# Crystals of space group P4/nmm: volume per atom and formation energy

Values for volume per atom and formation energy of 9 crystals of space group P4/nmm come from r2SCAN calculations run in the unnamed plane-wave code. Mean atomic masses are from the formulas, not from the runs.

| crystal | volume per atom (Å³) | mean atomic mass (u) | formation energy (eV/atom) |
|---|---|---|---|
| InAgSe2 | 22.73 | 95.2 | −0.40 |
| YPt2Ge2 | 18.45 | 124.9 | −0.94 |
| ZrS | 18.02 | 61.6 | −1.69 |
| CaGaO | 16.47 | 41.9 | −1.88 |
| ZrCoGe2 | 16.00 | 73.9 | −0.51 |
| WSiAs | 15.43 | 95.6 | −0.05 |
| CoNiPt4 | 13.93 | 149.7 | −0.15 |
| BaSrHfTiO6 | 13.36 | 54.7 | −3.51 |
| TaCrN | 11.02 | 82.3 | −0.82 |

Sorting by the mean atomic mass does not sort the volume per atom in any clear way. The largest volume per atom belongs to InAgSe2 (22.73 Å³) and the smallest to TaCrN (11.02 Å³).